### Change in volume per atom and distance to the site's neighbours of point defects in crystals that contain hafnium: calculated values

I calculated the change in volume per atom and distance to the site's neighbours of 17 point defects in crystals that contain hafnium with PBE, using VASP 6.6.1, and the values are collected below.

| crystal | crystal structure | defect | change in volume (%) | mean distance to neighbours (Å) |
|---|---|---|---|---|
| Hf2Al4C5 | R-3m | Ta-doped, cell of 33 atoms | −0.9 | 2.31 |
| HfGeO4 | I4_1/a | V-doped, cell of 24 atoms | −2.7 | 2.13 |
| Zr2HfTiO8 | I-42m | Y-doped, cell of 24 atoms | 2.2 | 2.26 |
| ZrHfGe2O8 | I-4 | Nb-doped, cell of 24 atoms | 2.0 | 1.95 |
| Hf2Al3Cu | R-3m | Cd-doped, cell of 24 atoms | 1.4 | 2.67 |
| Zr2HfTiN4 | R3m | 25% Ta | −1.6 | 2.20 |
| HfWO5 | Pmma | Mo-doped, cell of 28 atoms | −0.2 | 1.91 |
| HfSiO4 | I4_1/amd | Zr-doped, cell of 36 atoms | 0.3 | 2.21 |
| ZrHf3Ti2N6 | Pm | C-doped, cell of 24 atoms | 0.6 | 2.20 |
| Hf3TiN4 | Cmmm | 16.7% W | −1.7 | 2.24 |
| ZrHf3N4 | Pm-3m | 25% C | 1.9 | 2.29 |
| ZrHfO4 | P-4m2 | 25% F | 9.7 | 2.21 |
| ZrHfAl4C5 | R3m | Si-doped, cell of 33 atoms | −1.1 | 1.91 |
| ZrHfC2 | R-3m | 25% F | 21.3 | 2.67 |
| HfTiSi2Ge2 | F222 | 25% W | −2.4 | 2.75 |
| Hf3CN2 | P-3m1 | O-doped, cell of 24 atoms | −0.6 | 2.34 |
| Hf2Ti3C2N3 | I4/mmm | 10% P | 2.3 | 2.40 |

Knowing the distance to the site's neighbours of a crystal here says little about its change in volume per atom. At the top of the range in change in volume per atom is ZrHfC2 with 25% F with 21.3 %, at the bottom V-doped HfGeO4 with −2.7 %.